Crystals of space group I-4m2, minimum optical phonon frequency, elastic constant C33 and elastic constant C13

Calculated minimum optical phonon frequency, elastic constant C33 and elastic constant C13 for 12 crystals of space group I-4m2 (MACE-MPA-0+D3(BJ), MACE).

```
crystal    min. optical phonon at Γ (cm⁻¹)  C33 (GPa)  C13 (GPa)
RbInH4                              -140.6         32       7.79
CdHg4S5                               18.9         62      51.79
In3AsP2                               58.3         90      57.63
In5AsP4                               49.1         91      58.90
Pb2CO2                                28.8        117      60.58
AlGa4P5                               72.3        123      69.13
Al3AsP2                              113.1        133      83.61
LaNbSi2O8                             87.4        422     127.89
YNbSi2O8                             115.3        442     129.00
LuNbSi2O8                            125.4        459     135.94
ScNbSi2O8                            133.2        452     143.73
NbAlSi2O8                             53.7        416     166.28
```

Most crystals with a higher elastic constant C33 have a higher minimum optical phonon frequency too, but the trend is not strict. Compare Pb2CO2 with In3AsP2: Pb2CO2 has the higher elastic constant C33 (117 GPa against 90 GPa) but the lower minimum optical phonon frequency (28.8 cm⁻¹ against 58.3 cm⁻¹). Taking only the 3 crystals that contain indium gives a mean minimum optical phonon frequency of -11.1 cm⁻¹. All other entries give 83.1 cm⁻¹. Where the table shows a negative frequency, read it as imaginary. It indicates that the structure is unstable in this form.